## Sheets that contain bromine: band gap, mean nearest-neighbour distance and maximum atomic spin moment

Let us work through a set of 8 sheets that contain bromine. Their band gap, mean nearest-neighbour distance and maximum atomic spin moment were calculated with CP2K at the LDA level and are listed below.

| crystal | form | band gap (eV) | mean nearest-neighbour distance (Å) | max. spin moment of an atom (μB) |
|---|---|---|---|---|
| CrBr3 | single layer | 1.4 | 2.461 | 3.2 |
| Cr2I2Br3Cl | single layer | 1.3 | 2.459 | 3.2 |
| CdFePBr | single layer | 0.0 | 2.441 | 2.9 |
| Cr2IBr3Cl2 | single layer | 1.3 | 2.409 | 3.2 |
| CrSBr | 2 layers | 0.2 | 2.381 | 3.1 |
| ZnFePBr | single layer | 0.0 | 2.357 | 2.7 |
| MnFePBr | single layer | 0.0 | 2.281 | 2.7 |
| GaFeBr2O2 | single layer | 0.5 | 2.098 | 3.8 |

Now compare maximum atomic spin moment with band gap. On the whole, the crystals with a larger maximum atomic spin moment are also the ones whose band gap is larger. An exception appears with GaFeBr2O2 and CrBr3. Although GaFeBr2O2 has the larger maximum atomic spin moment (3.8 μB against 3.2 μB), its band gap of 0.5 eV is smaller than the 1.4 eV of CrBr3. Among the crystals, 3 contain phosphorus. Their maximum atomic spin moment averages 2.8 μB, and that of the other crystals averages 3.3 μB.